Calculations with PBEsol, performed in SIESTA, provide the maximum atomic spin moment, work function and density of states near the Fermi level of the 9 films with (110) faces that contain nickel tabulated below. The geometries were not optimized with the present method. They had been relaxed with PBE in advance.

| crystal | crystal structure | film | max. spin moment of an atom (μB) | work function (eV) | DOS within 0.2 eV of the Fermi level (states/eV per atom) |
|---|---|---|---|---|---|
| MnNiSb(110) | half-Heusler | 4.2 Å | 4.06 | 4.2 | 0.7 |
| MnFeNi2(110) | P4/mmm | 3.7 Å | 3.92 | 4.3 | 1.0 |
| MnFeCoNi(110) | P4mm | 8.2 Å | 3.80 | 4.5 | 0.7 |
| Mn4Al6Co5Ni5(110) | – | 10 Å, Mn at the surface | 3.63 | 4.5 | 0.7 |
| Fe2CoNiB2(110) | Fmm2 | 3.6 Å | 2.68 | 4.2 | 0.9 |
| CoNiCu(110) | I4mm | 8.8 Å | 1.91 | 4.6 | 1.1 |
| CoNiSi(110) | half-Heusler | 3.8 Å | 1.19 | 4.2 | 1.6 |
| Ni(110) | fcc | 3.7 Å | 0.83 | 4.1 | 2.0 |
| Ni3Pt2Si(110) | – | 12 Å, Si at the surface | 0.54 | 4.4 | 1.2 |

Ordering the crystals by maximum atomic spin moment shows that the density of states near the Fermi level mostly runs the other way. Those with a larger maximum atomic spin moment usually have a lower density of states near the Fermi level. Against this tendency, MnFeNi2(110) has a larger maximum atomic spin moment than Mn4Al6Co5Ni5(110) (3.92 μB and 3.63 μB) but a higher density of states near the Fermi level (1.0 states/eV per atom and 0.7 states/eV per atom). The crystals MnNiSb(110) and Ni3Pt2Si(110) mark the two ends of the range in maximum atomic spin moment, with 4.06 μB and 0.54 μB, respectively. For the rest of the table the mean maximum atomic spin moment is 1.43 μB, whereas for the 4 crystals that contain manganese it is 3.85 μB.